For 12 films that contain tungsten, the surface energy and ionisation energy were calculated with r2SCAN in the unnamed plane-wave code, and the results are collected below.

```
crystal	crystal structure	film	surface energy (J/m²)	ionisation energy (eV)
WMoN2(11-20)	P3m1	5.9 Å	1.327	4.10
CuWO4(001)	P2/c	10.0 Å	0.982	7.69
WMoSi2C4(11-20)	P3m1	7.7 Å	2.120	4.83
WO3(11-20)	P6/mmm	8.7 Å	1.350	7.17
SrW2O6(010)	C2/m	4.4 Å	1.089	6.57
Rh2WO6(001)	P4_2/mnm	4.5 Å	2.105	4.87
AlWO4(110)	C2/m	9.7 Å	1.618	5.56
WSiO4(100)	Cmmm	6.4 Å	1.213	5.04
RuWO4(001)	P-42_1m	5.7 Å	1.613	5.69
WPbO4(001)	I4_1/a	14.9 Å	0.360	7.40
CaWO4(101)	I4_1/a	4.7 Å	0.575	7.56
In2WO6(001)	P4_2/mnm	9.6 Å	1.355	5.16
```

Of the crystals in the table, CuWO4(001) has the highest ionisation energy, at 7.69 eV, while WMoN2(11-20) has the lowest, at 4.10 eV. On the whole, the surface energy is lower where the ionisation energy is higher, although the rule is not strict. AlWO4(110) and WMoN2(11-20) provide a counterexample. The ionisation energy of AlWO4(110) is higher (5.56 eV against 4.10 eV), but the surface energy of AlWO4(110) is higher (1.618 J/m² against 1.327 J/m²).